PET-OMat-S calculations in UPET gave the Debye temperature and formation energy listed here for 9 crystals of space group P4/mmm.

| crystal | elastic Debye temperature (K) | formation energy (eV/atom) |
|---|---|---|
| MnCr2Fe | 458.39 | 0.0980 |
| Mn2Cr2C | 639.58 | 0.0592 |
| Fe6CoNi | 451.37 | −0.0065 |
| Mg2CoAg | 327.27 | −0.0194 |
| MnCoNi6 | 480.80 | −0.0534 |
| Al5RhWMo | 409.89 | −0.1792 |
| Nb3AlRu2 | 365.45 | −0.1907 |
| Pt4SiGe | 256.71 | −0.5586 |
| NaAuCl2 | 112.54 | −0.9596 |

The highest Debye temperature belongs to Mn2Cr2C (639.58 K), the lowest to NaAuCl2 (112.54 K). The Debye temperature mostly rises with the formation energy: a higher formation energy tends to come with a higher Debye temperature. Fe6CoNi goes against this: its formation energy is higher than that of MnCoNi6 (−0.0065 eV/atom against −0.0534 eV/atom), yet its Debye temperature is lower (451.37 K against 480.80 K). The 3 crystals that contain manganese have a mean Debye temperature of 526.26 K, the others one of 320.54 K.